**Calculated maximum shift of a host atom, outward shift of the neighbours and defect formation energy for germanium vacancies in crystals that contain tin**

The following table holds calculated values of the maximum shift of a host atom, outward shift of the neighbours and defect formation energy for 13 germanium vacancies in crystals that contain tin. The calculations were done with MACE-MPA-0 in MACE.

```
crystal       crystal structure                                                defect  max. shift of a host atom (Å)  mean outward shift of neighbours (Å)  defect formation energy (eV)
HfSi2Ge2SnN8                 P1            Ge vacancy (site 1 of 2), cell of 27 atoms                           1.00                                   0.4                           4.8
SiGe4SnN8                   R3m            Ge vacancy (4-fold site), cell of 27 atoms                           0.24                                   0.1                           6.0
Ge2Sn4Te3Se3                 Pm  Ge vacancy (next to 1 Se and 5 Te), cell of 23 atoms                           0.36                                   0.0                           0.1
Ge7Sn                      P3m1            Ge vacancy (site 1 of 7), cell of 31 atoms                           0.32                                  −0.3                           2.0
Ge9Sn                       R3m            Ge vacancy (site 5 of 9), cell of 29 atoms                           0.42                                  −0.3                           1.9
Si5Ge4Sn                   Imm2  Ge vacancy (next to 2 Ge and 2 Si), cell of 49 atoms                           0.46                                  −0.3                           2.2
Si4GeSn3                     P2                          Ge vacancy, cell of 31 atoms                           0.74                                  −0.4                           1.0
GeSn                   wurtzite                          Ge vacancy, cell of 35 atoms                           0.38                                  −0.4                           1.0
Ge5Sn3                     Amm2            Ge vacancy (site 3 of 4), cell of 31 atoms                           0.53                                  −0.4                           0.9
Ge2Sn3                      R3m            Ge vacancy (site 2 of 4), cell of 29 atoms                           0.60                                  −0.4                           0.8
Si4Ge5Sn                   Imm2           Ge vacancy (next to 4 Si), cell of 29 atoms                           2.26                                  −0.6                           1.2
SiGeSn2                    P3m1           Ge vacancy (next to 4 Si), cell of 31 atoms                           2.20                                  −0.6                           1.3
Si4Ge3Sn                   Pmm2            Ge vacancy (site 1 of 2), cell of 31 atoms                           2.32                                  −0.6                           1.2
```

Where the outward shift of the neighbours is larger, the maximum shift of a host atom is mostly smaller. Against this tendency, the Ge vacancy in HfSi2Ge2SnN8 has a larger outward shift of the neighbours than the Ge vacancy in GeSn (0.4 Å against −0.4 Å) and still a larger maximum shift of a host atom (1.00 Å against 0.38 Å). For the 7 crystals that contain silicon, the mean maximum shift of a host atom is 1.32 Å. For the remaining ones, it is 0.43 Å.